Table of films that contain sodium with surface energy and minimum direct gap

The table lists surface energy and minimum direct gap for 6 films that contain sodium. We compute all values with r2SCAN+rVV10 in the unnamed plane-wave code.

| crystal | crystal structure | film | surface energy (J/m²) | minimum direct gap (eV) |
|---|---|---|---|---|
| NaCoO2(11-20) | R-3m | 10.1 Å | 2.28 | 0.528 |
| Na2GaCoO4(010) | C2/m | 5.9 Å | 1.85 | 0.843 |
| NaGe2N3(110) | Cmc2_1 | 15.1 Å | 1.42 | 2.856 |
| NaBiO3(11-20) | R-3 | 5.6 Å | 0.94 | 1.454 |
| NaMgF3(001) | Pnma | 8.0 Å | 0.89 | 6.702 |
| Na3LiAgBr2Cl3(100) | Imm2 | 7.9 Å | 0.42 | 3.075 |

Among these crystals, NaCoO2(11-20) shows the highest surface energy (2.28 J/m²), while Na3LiAgBr2Cl3(100) shows the lowest (0.42 J/m²). The table shows the minimum direct gap mostly running against the surface energy: higher surface energy, smaller minimum direct gap. Compare NaGe2N3(110) with NaBiO3(11-20): the surface energy of NaGe2N3(110) is higher (1.42 J/m² against 0.94 J/m²), and still its minimum direct gap is larger, at 2.856 eV against 1.454 eV.